# Calculated volume per atom and band gap of crystals that contain titanium

The table below holds the volume per atom and band gap of 8 crystals that contain titanium. All values were calculated with AM05+U in VASP.

```
crystal                    volume per atom (Å³)  band gap (eV)
Hf3TiO8 (Cmmm)                           10.262          2.097
CaTiO3 (cubic perovskite)                11.601          2.216
ZrTiO4 (Cmmm)                            11.682          2.384
SrTiO3 (cubic perovskite)                12.066          2.155
Sr2TiSnO6 (Fm-3m)                        12.814          3.251
BaSrTiSnO6 (F-43m)                       13.138          3.069
Ba2TiSnO6 (Fm-3m)                        13.444          2.908
TiO2 (P3_121)                            20.427          3.635
```

Where the volume per atom is larger, the band gap is mostly larger too. A counterexample is Ba2TiSnO6, whose volume per atom of 13.444 Å³ is larger than the 12.814 Å³ of Sr2TiSnO6, while its band gap, 2.908 eV, is smaller than the 3.251 eV found for Sr2TiSnO6. Of the crystals listed, TiO2 has the largest volume per atom, at 20.427 Å³, and Hf3TiO8 the smallest volume per atom, at 10.262 Å³.